## Computed minimum optical phonon frequency, Young's modulus and elastic constant C12 for a set of crystals of three elements

The table lists the minimum optical phonon frequency, Young's modulus and elastic constant C12 of 10 crystals of three elements, all calculated with PET-OMAD-S in UPET 0.3.1.

```
crystal,min. optical phonon at Γ (cm⁻¹),Young's modulus (GPa),C12 (GPa)
NaCdP (P6_3mc),34.99,46.8,33.30
AuSbTe2 (R3m),77.27,49.3,46.15
Si7Ge3Sn4 (R3m),19.17,67.5,40.40
Ga7Sb4As3 (R3m),27.72,76.9,31.38
Pb2HN (R-3m),-352.80,105.2,24.95
SrPd2Si2 (I4/mmm),110.35,115.8,54.32
ZrPt2Si2 (I4/mmm),67.91,151.4,130.77
ScCu2Si2 (I4/mmm),128.95,156.2,69.40
LiCoO2 (R-3m),245.71,225.0,105.50
Nb2BAs (P6_3/mmc),115.97,279.6,99.83
```

The minimum optical phonon frequency ranges from -352.80 cm⁻¹ for Pb2HN to 245.71 cm⁻¹ for LiCoO2. In general, the elastic constant C12 is higher where the minimum optical phonon frequency is higher, though not in every case. The tendency does not hold for ScCu2Si2 and ZrPt2Si2. The minimum optical phonon frequency of ScCu2Si2 is higher (128.95 cm⁻¹ against 67.91 cm⁻¹), but its elastic constant C12 is lower (69.40 GPa against 130.77 GPa).

In the phonon table, a negative frequency stands for an imaginary one. An imaginary frequency means the structure is not stable in this form.